## A table of reflectance at 589 nm, extinction coefficient at 193 nm, formation energy and extinction coefficient at 589 nm for crystals of two elements

The table below lists the reflectance at 589 nm, extinction coefficient at 193 nm, formation energy and extinction coefficient at 589 nm of 15 crystals of two elements. All values were calculated with r2SCAN in VASP.

```
crystal             reflectance at 589 nm (%)  extinction coefficient at 193 nm  formation energy (eV/atom)  extinction coefficient at 589 nm
ZnS (rock salt)                         27.95                             2.428                       −0.67                             0.000
Nb3Si (Pm-3n)                           57.50                             2.415                       −0.41                             3.568
CdTe (P3_121)                           33.60                             2.039                       −0.47                             0.254
PbTe (NiAs type)                        58.79                             1.997                       −0.47                             2.801
VCu8 (I4/mmm)                           63.93                             1.992                        0.09                             3.895
ZnS (P6_3mc)                            18.14                             1.936                       −0.98                             0.000
Au5Sn (R32)                             71.97                             1.685                       −0.01                             4.128
Ni3Pt (Cu3Au type)                      69.36                             1.661                       −0.09                             4.520
HgSe (P6_3/mmc)                         26.61                             1.540                       −0.13                             0.983
HgS (P6_3/mmc)                          24.08                             1.253                       −0.11                             0.880
In2O3 (R-3c)                            14.61                             0.805                       −1.86                             0.055
GeO2 (Pbca)                             10.95                             0.394                       −1.80                             0.000
ZnO (zinc blende)                       12.93                             0.386                       −1.65                             0.333
CaF2 (fluorite)                          3.72                             0.000                       −4.26                             0.000
SiO2 (P3_221)                            4.54                             0.000                       −3.06                             0.000
```

Taking the mean extinction coefficient at 193 nm over the 4 crystals that contain oxygen gives 0.396. For the remaining crystals, the mean is 1.722. Comparing any two crystals in the table, the one with the higher reflectance at 589 nm will usually have the higher extinction coefficient at 193 nm too. This is a general pattern rather than a rule without exceptions. We can see an exception when we compare Au5Sn with ZnS (rock salt). Au5Sn has the higher reflectance at 589 nm (71.97 % against 27.95 %), and yet its extinction coefficient at 193 nm of 1.685 is lower than the 2.428 of ZnS (rock salt).